Worked example: band gap and effective electron mass of crystals of space group Cm

The band gap and effective electron mass of 6 crystals of space group Cm were calculated with optB88-vdW in CP2K, and the results are collected in the following table. Before these calculations, the structures were relaxed with PBE+D3(BJ), a different method. The mean atomic mass is simply obtained from the formula of each crystal, not from the calculations.

| crystal | mean atomic mass (u) | band gap (eV) | electron mass (mₑ) |
|---|---|---|---|
| ScAl2BN4 | 21 | 2.015 | 1.47 |
| Al2BAsN4 | 24 | 0.817 | 1.14 |
| Al2GaBN4 | 24 | 3.050 | 0.38 |
| Al2InBN4 | 29 | 1.658 | 0.33 |
| Bi2Sb2Te4SeS | 128 | 0.344 | 0.18 |
| In3Se2S | 89 | 0.355 | 0.08 |

- The effective electron mass is largest for ScAl2BN4, at 1.47 mₑ, and smallest for In3Se2S, at 0.08 mₑ.
- There is a general tendency for the mean atomic mass to be lower in crystals whose effective electron mass is larger, even if not every pair follows it.
- One exception is Bi2Sb2Te4SeS compared with In3Se2S. Its effective electron mass of 0.18 mₑ exceeds the 0.08 mₑ of In3Se2S, while its mean atomic mass of 128 u is higher than the 89 u of In3Se2S.